Calculated values of mean nearest-neighbour distance, band gap and density are given for 12 crystals of space group P-3m1 that contain sulfur. All calculations were carried out in CP2K at the PBE+D3(BJ) level.

```
crystal   mean nearest-neighbour distance (Å)  band gap (eV)  density (g/cm³)
Zn6SeSO4                               2.2566            0.0              6.4
Al2SeS2                                2.2670            0.4              3.0
Mg6SeSO4                               2.2750            0.0              3.6
Ga2SeS                                 2.4166            1.1              4.5
In2SeS2                                2.5142            0.0              4.6
Ca6SeSO4                               2.5256            1.2              3.4
BaLi2S2                                2.5538            2.8              3.2
BaAg2S2                                2.7479            0.8              5.8
BaNa2S2                                2.8921            2.9              3.1
Bi3Te2S                                3.0066            0.0              8.0
K2BaS2                                 3.1013            2.7              2.9
Cs6Cu2SO                               3.1221            1.6              3.5
```

When the crystals are compared in pairs, the one with the higher density usually has the smaller band gap. A counterexample is Cs6Cu2SO, whose density (3.5 g/cm³) is higher than that of Al2SeS2 (3.0 g/cm³) but whose band gap (1.6 eV) is larger than the value for Al2SeS2 (0.4 eV). The mean band gap is 2.3 eV among the 4 crystals that contain barium and 0.5 eV among those that do not.